## Density of states near the Fermi level, net spin moment per atom and degree of spin polarisation near the Fermi level calculated for crystals of three elements

Calculations with HISS in the unnamed code give the density of states near the Fermi level, net spin moment per atom and degree of spin polarisation near the Fermi level of the 10 crystals of three elements listed in the table below. All crystal structures were first relaxed with a different method, namely PBEsol, and then used in these calculations. The mean atomic mass in the table is not a result of the calculations. It follows directly from the formula.

\begin{tabular}{lrrrrr}
\hline
crystal & structure & DOS within 0.2 eV of the Fermi level (states/eV per atom) & net moment per atom (μB) & mean atomic mass (u) & degree of spin polarisation (\%) \\
\hline
MnNiSi & P6\_3/mmc & 0.20 & 1.32 & 47 & 24 \\
MnCoGe & P6\_3/mmc & 0.21 & 1.50 & 62 & 5 \\
MnNiSn & P6\_3/mmc & 0.22 & 1.39 & 77 & 9 \\
MnPtGe & P6\_3/mmc & 0.24 & 1.42 & 108 & 9 \\
MnGaNi & P6\_3/mmc & 0.24 & 1.44 & 61 & 16 \\
MnAlGe & P4/nmm & 0.29 & 1.09 & 52 & 48 \\
MnRuGe & P6\_3/mmc & 0.29 & 1.21 & 76 & 34 \\
Sc2GaCo & P4/mmm & 0.30 & 0.29 & 55 & 1 \\
MnInPd2 & Heusler & 0.30 & 1.19 & 96 & 13 \\
Sc2AlCo & P4/mmm & 0.33 & 0.29 & 44 & 0 \\
\hline
\end{tabular}

On the whole, the density of states near the Fermi level is lower where the net spin moment per atom is larger. This is a tendency, not a strict law. Compare MnGaNi with MnNiSi. The net spin moment per atom is 1.44 μB for MnGaNi and 1.32 μB for MnNiSi, so that of MnGaNi is larger. Even so, the density of states near the Fermi level of MnGaNi, 0.24 states/eV per atom, is higher than that of MnNiSi, 0.20 states/eV per atom. Of all the crystals in the table, Sc2AlCo has the highest density of states near the Fermi level, 0.33 states/eV per atom, and MnNiSi the lowest, 0.20 states/eV per atom.